# Crystals of space group Pmn2_1 that contain oxygen: band gaps

The table holds 12 crystals of space group Pmn2_1 that contain oxygen. It lists their band gaps. VASP 6.6.1 was used to compute these with r2SCAN. The geometry of each crystal was first relaxed with PBE. Unlike the other values, the mean atomic mass is not computed. It comes from the formula alone.

<table>
<tr><th>crystal</th><th>mean atomic mass (u)</th><th>band gap (eV)</th></tr>
<tr><td>TaWO4</td><td>71.5</td><td>0.0</td></tr>
<tr><td>VWO5</td><td>45.0</td><td>0.0</td></tr>
<tr><td>WSnO5</td><td>54.6</td><td>1.2</td></tr>
<tr><td>Li3BiO4</td><td>36.7</td><td>1.8</td></tr>
<tr><td>NbVO5</td><td>32.0</td><td>2.0</td></tr>
<tr><td>ZnGeO2</td><td>42.5</td><td>2.2</td></tr>
<tr><td>Li3SbO4</td><td>25.8</td><td>3.3</td></tr>
<tr><td>Ca2SeSO6</td><td>28.7</td><td>4.6</td></tr>
<tr><td>Li3AsO4</td><td>20.0</td><td>4.8</td></tr>
<tr><td>YHO2</td><td>30.5</td><td>5.4</td></tr>
<tr><td>Li3TaO4</td><td>33.2</td><td>5.9</td></tr>
<tr><td>Li3PO4</td><td>14.5</td><td>6.6</td></tr>
</table>

- Only one element differs along Li3PO4 6.6 eV, Li3AsO4 4.8 eV, Li3SbO4 3.3 eV, Li3BiO4 1.8 eV. It moves down the periodic table within its group. The band gap goes down each time.
- The band gap mostly falls as the mean atomic mass grows. A few crystals may break this pattern.
- Compare Li3TaO4 with Li3SbO4. The mean atomic mass is higher for Li3TaO4, at 33.2 u against 25.8 u. The band gap of Li3TaO4, 5.9 eV, is nevertheless larger than that of Li3SbO4, 3.3 eV.
- Split the table by whether the crystals contain tungsten. The 3 that do have a mean band gap of 0.4 eV. The rest have 4.1 eV.